### Computed phonon-limited resistivity at 300 K and volume per atom for crystals of two elements

For 11 crystals of two elements, the table gives the phonon-limited resistivity at 300 K and volume per atom as r2SCAN calculations in the unnamed plane-wave code yield them.

| crystal | resistivity from phonons at 300 K (μΩ cm) | volume per atom (Å³) |
|---|---|---|
| Ti3Cu (Pm-3n) | 53.30 | 15.36 |
| Hf2N (CdI2 type) | 41.96 | 15.50 |
| Pd3Ge (I4/mcm) | 40.71 | 14.89 |
| Nb2Pd (P4/nmm) | 22.09 | 17.01 |
| VN (P-62m) | 20.13 | 9.19 |
| HfSi2 (P6_422) | 16.70 | 16.01 |
| ZrN (rock salt) | 14.63 | 12.06 |
| WGe (WC type) | 13.75 | 15.85 |
| PtRu3 (P-6m2) | 11.16 | 13.97 |
| ZrAl3 (Cu3Au type) | 10.02 | 17.04 |
| WMo (P4/nmm) | 6.38 | 15.78 |

Across the table, the phonon-limited resistivity at 300 K and the volume per atom appear unrelated.